Data for point defects in crystals that contain oxygen: calculated defect formation energy, maximum gap near the Fermi level and maximum shift of a host atom

The following data cover 9 point defects in crystals that contain oxygen. For each, the table gives the defect formation energy, maximum gap near the Fermi level and maximum shift of a host atom, calculated with PBEsol in VASP 6.6.1.

\begin{tabular}{lrrrrr}
\hline
crystal & crystal structure & defect & defect formation energy (eV) & max. gap near the Fermi level (eV) & max. shift of a host atom (Å) \\
\hline
ZrHfO4 & P2\_1 & Zr-on-Hf antisite, cell of 24 atoms & 0.3 & 3.95 & 0.019 \\
GaCuO2 & R-3m & Cu vacancy, cell of 27 atoms & 1.1 & 1.37 & 0.074 \\
ZnN2O6 & Pa-3 & O vacancy, cell of 35 atoms & 1.5 & 2.82 & 0.269 \\
MgZnSi2O6 & R3 & Zn-on-Mg antisite, cell of 40 atoms & 3.0 & 4.41 & 0.024 \\
MgGeO3 & R32 & O vacancy (next to 2 Ge and 2 Mg), cell of 39 atoms & 5.4 & 1.60 & 0.190 \\
MgMoH2O5 & P-1 & Mg vacancy, cell of 35 atoms & 8.7 & 3.06 & 1.980 \\
Sr2TaInO6 & C2/m & Sr vacancy, cell of 29 atoms & 9.1 & 4.18 & 0.320 \\
SrAu2O4 & I4\_1/a & Sr vacancy, cell of 27 atoms & 9.1 & 1.40 & 0.112 \\
YTaSi2O8 & I-4m2 & Si vacancy (site 2 of 2), cell of 35 atoms & 11.0 & 2.01 & 0.516 \\
\hline
\end{tabular}

Broadly, the maximum shift of a host atom follows the defect formation energy: a higher defect formation energy mostly goes with a larger maximum shift of a host atom. One exception is the Sr vacancy in SrAu2O4. Its defect formation energy is higher than that of the O vacancy in ZnN2O6 (9.1 eV against 1.5 eV), yet its maximum shift of a host atom is smaller (0.112 Å against 0.269 Å). Of the crystals listed, the Si vacancy in YTaSi2O8 has the highest defect formation energy, at 11.0 eV, and the Zr-on-Hf antisite in ZrHfO4 has the lowest defect formation energy, at 0.3 eV.